Surface energy and mean nearest-neighbour distance of films that contain tantalum

The table lists the surface energy and mean nearest-neighbour distance of 12 films that contain tantalum, calculated with PET-OMat-S in UPET.

| crystal | crystal structure | film | surface energy (J/m²) | mean nearest-neighbour distance (Å) |
|---|---|---|---|---|
| Na2TaNbO6(11-20) | R-3 | 8.2 Å | 0.98 | 2.01 |
| Ta2NbC3(010) | Immm | 4.4 Å | 1.42 | 2.17 |
| TiTaSi2(100) | Cmmm | 7.1 Å | 1.80 | 2.58 |
| TaNbAsP(010) | Imm2 | 3.4 Å | 1.80 | 2.46 |
| Hf2Ta3(001) | C2/m | 11.6 Å | 1.96 | 2.79 |
| TaSi2(0001) | P6_422 | 10.9 Å | 1.96 | 2.57 |
| TiTaCo2Si2(100) | Pmn2_1 | 3.6 Å | 2.18 | 2.31 |
| TiTaN(100) | Cmmm | 3.5 Å | 2.27 | 2.08 |
| Ta2Co(101) | I4/mcm | 9.7 Å | 2.61 | 2.52 |
| Ta2Ni(101) | I4/mcm | 9.6 Å | 2.63 | 2.53 |
| Ta2Nb2CN3(11-20) | P3m1 | 7.5 Å | 2.70 | 2.14 |
| TiTaC(11-20) | R3m | 7.7 Å | 2.95 | 2.08 |

With 2.79 Å, the mean nearest-neighbour distance of Hf2Ta3(001) is the largest in the set. With 2.01 Å, that of Na2TaNbO6(11-20) is the smallest. No clear relation between the surface energy and the mean nearest-neighbour distance is apparent in this table.